### Computed band gap and lattice parameter a across crystals of space group P-3m1 that contain arsenic

For 13 crystals of space group P-3m1 that contain arsenic, we calculated band gap and lattice parameter a with r2SCAN, using the unnamed plane-wave code. The results are given in the following table.

| crystal | band gap (eV) | a (Å) |
|---|---|---|
| CoNiAs2 | 0.0 | 3.57 |
| GaIn2SbAs2 | 0.0 | 3.97 |
| Ti3AsO2 | 0.0 | 3.20 |
| PtAs2 | 0.0 | 3.62 |
| CoNiAsP | 0.0 | 3.45 |
| LaAl2As2 | 0.0 | 4.44 |
| SrCd2As2 | 0.7 | 4.48 |
| BaCd2As2 | 0.7 | 4.55 |
| MgBe2As2 | 0.9 | 3.78 |
| Mg3As2 | 1.4 | 4.26 |
| BaMg2As2 | 1.4 | 4.48 |
| SrMg2As2 | 1.7 | 4.41 |
| SrCa2As2 | 1.9 | 4.81 |

Of all entries, Ti3AsO2 shows the smallest lattice parameter a, 3.20 Å, and SrCa2As2 the largest, 4.81 Å. The band gap and the lattice parameter a tend to rise together: a larger band gap usually comes with a larger lattice parameter a.

An exception is found in MgBe2As2 and LaAl2As2. The band gap is 0.9 eV for MgBe2As2 and 0.0 eV for LaAl2As2, so MgBe2As2 has the larger band gap, while its lattice parameter a, 3.78 Å, is smaller than that of LaAl2As2, 4.44 Å. The mean lattice parameter a is 3.93 Å for the crystals outside the group of 3 that contain strontium, and 4.57 Å within that group.